### Calculated effective hole mass and band gap of crystals that contain nitrogen

Listed here are 11 crystals that contain nitrogen with their effective hole mass and band gap. The values come from calculations with PBE, run in CP2K. The crystal structures had been relaxed with r2SCAN before these calculations.

| crystal | hole mass (mₑ) | band gap (eV) |
|---|---|---|
| ZnCd2WN4 (Pc) | 1.3 | 1.481 |
| AlGaIn4N6 (Cm) | 0.2 | 0.501 |
| Sc8Al2GaInN12 (P-1) | 0.7 | 0.763 |
| Y5Sc3In4N12 (I-4m2) | 0.3 | 0.477 |
| Sc2AlN3 (Immm) | 0.4 | 0.464 |
| BaSi6N8 (Imm2) | 1.7 | 3.320 |
| RbTiCuN2 (P-4m2) | 1.5 | 0.788 |
| CaGe6N8 (Imm2) | 1.5 | 2.996 |
| AlGaSb4N6 (Cm) | 1.8 | 0.991 |
| ScInN2 (Pmmn) | 0.6 | 1.737 |
| TaCuN2 (R-3m) | 0.4 | 0.608 |

AlGaSb4N6 shows the largest effective hole mass in the table (1.8 mₑ), while AlGaIn4N6 shows the smallest (0.2 mₑ). Crystals with a larger effective hole mass tend to have a larger band gap as well. RbTiCuN2 runs against this tendency: its effective hole mass of 1.5 mₑ is larger than that of ScInN2 (0.6 mₑ), yet its band gap, 0.788 eV, is smaller than the 1.737 eV of ScInN2. Another exception is formed by AlGaSb4N6 and CaGe6N8, since AlGaSb4N6 combines the larger effective hole mass (1.8 mₑ, versus 1.5 mₑ for CaGe6N8) with a band gap that is smaller (0.991 eV, versus 2.996 eV). A mean effective hole mass of 0.4 mₑ holds for the 4 crystals that contain indium. For the remaining crystals it is 1.2 mₑ.